**Crystals that contain mercury: volume per atom and density**

We calculated the volume per atom and density of 12 crystals that contain mercury. The method was PBE, and the program was SIESTA 5.4.2. Unlike the other columns, the mean atomic mass is not computed. It is fixed by the composition.

\begin{tabular}{lrrr}
\hline
crystal & volume per atom (Å³) & mean atomic mass (u) & density (g/cm³) \\
\hline
Zr3Ag3Hg2 (Pmm2) & 20.4 & 124.8 & 10.160 \\
Zn2Hg2SeS3 (P3m1) & 24.6 & 88.4 & 5.969 \\
CdHg3S4 (P-43m) & 26.1 & 105.3 & 6.700 \\
Hg3PIO4 (P2\_13) & 17.0 & 91.5 & 8.923 \\
Nb2Hg2O7 (Fd-3m) & 13.3 & 63.5 & 7.905 \\
ZnCdHg2Te4 (I-42m) & 33.9 & 136.2 & 6.664 \\
Zn2Hg2Te3S (Pmm2) & 29.6 & 118.3 & 6.632 \\
Mg3CdHg2Te6 (Pm) & 35.1 & 112.7 & 5.330 \\
HgS (P6\_3mc) & 27.2 & 116.3 & 7.113 \\
CdHgW2O8 (P2) & 13.4 & 67.4 & 8.364 \\
Hg2SeS (Cm) & 28.0 & 128.1 & 7.605 \\
HgSb (Pbca) & 30.5 & 161.2 & 8.762 \\
\hline
\end{tabular}

Crystals with a larger volume per atom tend to have a higher mean atomic mass. The trend is not strict. The trend does not hold for Mg3CdHg2Te6 and Hg2SeS. Mg3CdHg2Te6 has a larger volume per atom than Hg2SeS (35.1 Å³ and 28.0 Å³). Its mean atomic mass of 112.7 u is still lower than the 128.1 u of Hg2SeS. The volume per atom of Mg3CdHg2Te6 is the largest in this set, at 35.1 Å³. At the other end, Nb2Hg2O7 has a volume per atom of 13.3 Å³.

PBE usually gives volumes slightly larger than measured ones. The densities are therefore slightly too low.